Calculated densities of states near the Fermi level of crystals that contain zirconium

For 8 crystals that contain zirconium, the table reports densities of states near the Fermi level as obtained from calculations with PBE. These calculations were carried out in CP2K 2026.2. Before these calculations, all structures had been relaxed with PBEsol. Unlike the other columns, the mean atomic mass comes from the formula alone.

| crystal | structure | DOS within 0.2 eV of the Fermi level (states/eV per atom) | mean atomic mass (u) |
|---|---|---|---|
| Zr3Hf2Pb | P-6m2 | 0.734 | 140 |
| ZrNbO4 | P-4m2 | 0.635 | 41 |
| ZrNiSi2 | P4/mmm | 0.478 | 52 |
| Zr3W3Sb2 | R32 | 0.471 | 134 |
| ZrW2MoN4 | P2/m | 0.409 | 76 |
| Zr3TiN4 | Pm-3m | 0.381 | 47 |
| Zr3Hf2N5 | Immm | 0.289 | 70 |
| Zr2Al3Ga3 | I-4m2 | 0.247 | 59 |

- The density of states near the Fermi level ranges from 0.247 states/eV per atom for Zr2Al3Ga3 to 0.734 states/eV per atom for Zr3Hf2Pb.
- Knowing the mean atomic mass of a crystal in this table says little about its density of states near the Fermi level.
- The 3 crystals that contain nitrogen have a mean density of states near the Fermi level of 0.360 states/eV per atom. The remaining crystals average 0.513 states/eV per atom.